Crystals that contain fluorine: maximum zone-centre phonon frequency without LO shift, density, minimum optical phonon frequency and mean nearest-neighbour distance

Below are 10 crystals that contain fluorine. For each, the table gives maximum zone-centre phonon frequency without LO shift, density, minimum optical phonon frequency and mean nearest-neighbour distance, calculated with PET-MAD-S 1.6 in UPET.

```
crystal          max. phonon at Γ, no LO shift (cm⁻¹)  density (g/cm³)  min. optical phonon at Γ (cm⁻¹)  mean nearest-neighbour distance (Å)
KScF4 (I-4m2)                                  581.35            2.744                          −159.64                               2.0461
InCuNF (P3m1)                                  573.48            5.759                          −108.60                               2.0130
MgTiF6 (R-3)                                   653.74            2.721                           −28.62                               1.8820
CsKH2F4 (I422)                                1497.31            3.210                           −27.30                               1.5914
LuSc2F9 (Cmmm)                                 621.30            3.485                            13.37                               2.0248
Li2PbF6 (P321)                                 535.73            5.216                            45.38                               2.0014
Ga4As3F3 (C2)                                  464.94            4.968                            68.49                               2.0753
BaCa2F6 (P-3m1)                                384.46            3.932                            78.02                               2.3641
NaLi4F5 (R-3m)                                 612.85            2.739                            99.92                               2.0512
Mg4H7F (Amm2)                                 1514.55            1.680                           121.89                               1.9340
```

Crystals with a higher density mostly have a lower maximum zone-centre phonon frequency without LO shift. The trend is not strict. One exception is InCuNF compared with BaCa2F6. The density of InCuNF is higher (5.759 g/cm³ against 3.932 g/cm³). Its maximum zone-centre phonon frequency without LO shift, 573.48 cm⁻¹, is still higher than the 384.46 cm⁻¹ of BaCa2F6. Density spans from 1.680 g/cm³ for Mg4H7F to 5.759 g/cm³ for InCuNF. So InCuNF has the highest density and Mg4H7F the lowest density.

In phonon tables, imaginary frequencies are usually listed as negative numbers. That convention is used here too. Any such value means this form of the structure is not stable.